### Calculated Fermi velocity and density of states near the Fermi level of crystals that contain nickel

The following data cover 12 crystals that contain nickel. Their Fermi velocity and density of states near the Fermi level were calculated with vdW-DF-cx, using SIESTA 5.4.2. The structures used had previously been relaxed with PBEsol. The mean atomic mass requires no calculation, being determined by the formula.

\begin{tabular}{lrrr}
\hline
crystal & mean atomic mass (u) & mean Fermi velocity (×10⁵ m/s) & DOS within 0.2 eV of the Fermi level (states/eV per atom) \\
\hline
Al2Ni (Immm) & 38 & 7.54 & 0.3 \\
NiSi (Pmmn) & 43 & 5.87 & 0.3 \\
Al2NiRu (P4/mmm) & 53 & 5.34 & 0.4 \\
BeNi (CsCl type) & 34 & 4.58 & 0.5 \\
ScGaNi2 (Heusler) & 58 & 4.75 & 0.6 \\
ScNi2Sn (Heusler) & 70 & 3.73 & 0.6 \\
FeNiPdPt (R3m) & 104 & 3.47 & 1.0 \\
Co2NiCu (Imm2) & 60 & 2.53 & 1.1 \\
Fe2NiRu (R-3m) & 68 & 2.89 & 1.2 \\
NiCuIrRu (F-43m) & 104 & 1.96 & 1.2 \\
Fe2CoNi (Heusler) & 57 & 2.00 & 1.5 \\
CoNiCuRu (F-43m) & 71 & 1.36 & 1.5 \\
\hline
\end{tabular}

Crystals with a higher Fermi velocity tend to have a lower density of states near the Fermi level. Compare ScGaNi2 with BeNi: the Fermi velocity is 4.75 ×10⁵ m/s for ScGaNi2 and 4.58 ×10⁵ m/s for BeNi, so higher for ScGaNi2, whereas the density of states near the Fermi level of ScGaNi2, 0.6 states/eV per atom, is higher than that of BeNi, 0.5 states/eV per atom. The values of Fermi velocity span the interval between CoNiCuRu, with 1.36 ×10⁵ m/s, and Al2Ni, with 7.54 ×10⁵ m/s. The 3 crystals that contain copper have a mean Fermi velocity of 1.95 ×10⁵ m/s, against 4.46 ×10⁵ m/s for the rest.